The table lists the gap between filled and empty levels and maximum atomic spin moment of 13 phosphorus interstitials, calculated with r2SCAN in VASP.

```
crystal    crystal structure                            defect  gap between filled and empty levels (eV)  max. spin moment of an atom (μB)
In6AsP5                 C222  P interstitial, cell of 25 atoms                                     0.077                              0.17
NaCdP                 P6_3mc  P interstitial, cell of 25 atoms                                     0.000                              0.17
NaSnP                 P6_3mc  P interstitial, cell of 25 atoms                                     0.000                              0.19
Na4HgP2                 R-3m  P interstitial, cell of 29 atoms                                     0.610                              0.20
Al3As2P                I-4m2  P interstitial, cell of 31 atoms                                     0.109                              0.20
GaP                     R-3m  P interstitial, cell of 29 atoms                                     0.000                              0.20
AlGaAsP                  R3m  P interstitial, cell of 29 atoms                                     0.253                              0.21
AlInAsP                 P3m1  P interstitial, cell of 37 atoms                                     0.215                              0.22
Ga4Sb2AsP                 Pm  P interstitial, cell of 33 atoms                                     0.364                              0.23
AlIn3P4                P-43m  P interstitial, cell of 33 atoms                                     0.514                              0.25
Ga4P3N                 P-4m2  P interstitial, cell of 33 atoms                                     0.536                              0.27
AlIn6As6P                 Cm  P interstitial, cell of 29 atoms                                     0.462                              0.30
BPO4                     I-4  P interstitial, cell of 31 atoms                                     1.944                              0.37
```

Crystals with larger maximum atomic spin moments mostly have larger gaps between filled and empty levels as well. Compare the P interstitial in Ga4Sb2AsP and the P interstitial in Na4HgP2. With 0.23 μB, the maximum atomic spin moment of the P interstitial in Ga4Sb2AsP is larger than the 0.20 μB of the P interstitial in Na4HgP2, yet its gap between filled and empty levels, 0.364 eV, is smaller than 0.610 eV.